This table covers 11 crystals of space group P2/m that contain chlorine. For each crystal it gives formation energy, lattice parameter a and band gap. The values come from PBE+D3(BJ) calculations run in the unnamed code.

| crystal | formation energy (eV/atom) | a (Å) | band gap (eV) |
|---|---|---|---|
| ScCuCl4 | -1.5851 | 5.8607 | 0.51 |
| AlCuCl4 | -1.1640 | 5.7690 | 1.73 |
| TaSbCl8 | -1.1628 | 5.8859 | 0.68 |
| Al2PBrCl2 | -1.0745 | 6.6737 | 1.93 |
| InCuCl4 | -0.9126 | 5.7906 | 0.49 |
| GaCuCl4 | -0.8857 | 5.7579 | 0.67 |
| ScTaP2Cl2 | -0.7819 | 5.9886 | 0.00 |
| ScTaAs2Cl2 | -0.7747 | 6.3177 | 0.00 |
| CuSbCl4 | -0.6976 | 5.9187 | 0.64 |
| ScTaSb2Cl2 | -0.6811 | 6.4976 | 0.00 |
| ScTaBi2Cl2 | -0.6094 | 6.4562 | 0.00 |

Crystals with a higher formation energy mostly have a smaller band gap. Compare Al2PBrCl2 with ScCuCl4. The formation energy is -1.0745 eV/atom for Al2PBrCl2 and -1.5851 eV/atom for ScCuCl4, so it is higher for Al2PBrCl2. The band gap is 1.93 eV for Al2PBrCl2 and 0.51 eV for ScCuCl4, which is larger for Al2PBrCl2. The mean band gap is 0.10 eV for the 5 crystals that contain scandium and 1.02 eV for all others. Compare AlCuCl4 with TaSbCl8. Their formation energy values, -1.1640 eV/atom and -1.1628 eV/atom, are nearly the same. Their band gap values, 1.73 eV and 0.68 eV, are clearly different.